For 12 point defects in crystals that contain nitrogen, the distance to the site's neighbours and change in volume per atom were calculated with r2SCAN, using VASP 6.6.1, and are collected in the following table.

| crystal | crystal structure | defect | mean distance to neighbours (Å) | change in volume (%) |
|---|---|---|---|---|
| GaIn5N6 | P3m1 | Zn-doped, cell of 36 atoms | 2.041 | -1.43 |
| TaWN2 | P-6m2 | C-doped, cell of 36 atoms | 2.205 | 0.16 |
| YScAlN3 | Cm | Zr-doped, cell of 24 atoms | 2.259 | 0.30 |
| Si3Ge2SnN8 | Pm | Cr-doped, cell of 28 atoms | 1.850 | 0.44 |
| Zr2Hf5NbN8 | Pm | 12.5% O | 2.364 | 0.44 |
| AlBN2 | P3m1 | Be-doped, cell of 36 atoms | 1.623 | 1.38 |
| Y3Sc4N7 | C2/m | 12.5% Ca | 2.441 | 1.86 |
| SiN2 | Pa-3 | Al-doped, cell of 24 atoms | 1.965 | 1.86 |
| HfTiN2 | P4/mmm | Sn-doped, cell of 32 atoms | 2.205 | 1.94 |
| Si5GeN8 | Cc | Ga-doped, cell of 28 atoms | 1.876 | 2.37 |
| InN | wurtzite | 25% O | 2.219 | 2.49 |
| GaAl3N4 | Pmc2_1 | In-doped, cell of 32 atoms | 2.098 | 2.76 |

Within this table, the change in volume per atom gives no clear indication of the distance to the site's neighbours. For the 3 crystals that contain silicon, the mean distance to the site's neighbours is 1.897 Å. For the remaining ones, it is 2.162 Å. The distance to the site's neighbours is largest for Y3Sc4N7 with 12.5% Ca (2.441 Å) and smallest for Be-doped AlBN2 (1.623 Å).